### Table of defect formation energy and density of states near the Fermi level for point defects in crystals that contain molybdenum

For 15 point defects in crystals that contain molybdenum, we calculated the defect formation energy and density of states near the Fermi level with rev-vdW-DF2 in VASP, and the results are gathered in the table below.

| crystal | crystal structure | defect | defect formation energy (eV) | DOS within 0.4 eV of the Fermi level (states/eV per atom) |
|---|---|---|---|---|
| TiMoTe2S2 | P3m1 | Ti-on-Mo antisite, cell of 24 atoms | -0.963 | 0.655 |
| TaMoTe4 | P-6m2 | Mo-on-Te antisite (next to 3 Mo), cell of 24 atoms | 4.011 | 0.628 |
| NbMoTe2Se2 | P-6m2 | Mo-on-Te antisite, cell of 24 atoms | 3.482 | 0.569 |
| TaMoSe4 | P-6m2 | Se vacancy (next to 3 Mo), cell of 23 atoms | 3.301 | 0.489 |
| TaMoSeS3 | P3m1 | Se-on-Mo antisite, cell of 24 atoms | 5.429 | 0.488 |
| TiMoTe4 | P-6m2 | Mo-on-Ti antisite, +1.5% biaxial strain in the (0001) plane, cell of 24 atoms | 1.546 | 0.456 |
| VMoS4 | P-6m2 | V-on-Mo antisite, cell of 24 atoms | 0.128 | 0.443 |
| TaMoS4 | P-6m2 | Mo-on-S antisite (next to 3 Mo), cell of 24 atoms | 3.949 | 0.417 |
| Nb2WMoSe8 | Pmm2 | W interstitial, cell of 25 atoms | 1.968 | 0.407 |
| VMoTe4 | P-6m2 | V interstitial, cell of 25 atoms | 0.381 | 0.405 |
| NbW2MoSe8 | Pmm2 | Se vacancy (next to 2 Mo and 1 W), cell of 23 atoms | 3.224 | 0.353 |
| TaMo3Se4S4 | P3m1 | Mo-on-Se antisite (site 2 of 4), cell of 36 atoms | 4.280 | 0.319 |
| NbWMo2S8 | Pmm2 | W-on-Mo antisite (site 2 of 2), cell of 24 atoms | 0.214 | 0.301 |
| TaMoSe2S2 | P-6m2 | Ta interstitial, cell of 25 atoms | 0.400 | 0.289 |
| Mo3SnS8 | P-6m2 | Mo vacancy (site 1 of 2), cell of 35 atoms | 5.833 | 0.166 |

The highest defect formation energy in the table belongs to the Mo vacancy in Mo3SnS8 (5.833 eV). The lowest defect formation energy belongs to the Ti-on-Mo antisite in TiMoTe2S2 (-0.963 eV). The defect formation energy does not follow the density of states near the Fermi level in any clear way across this table.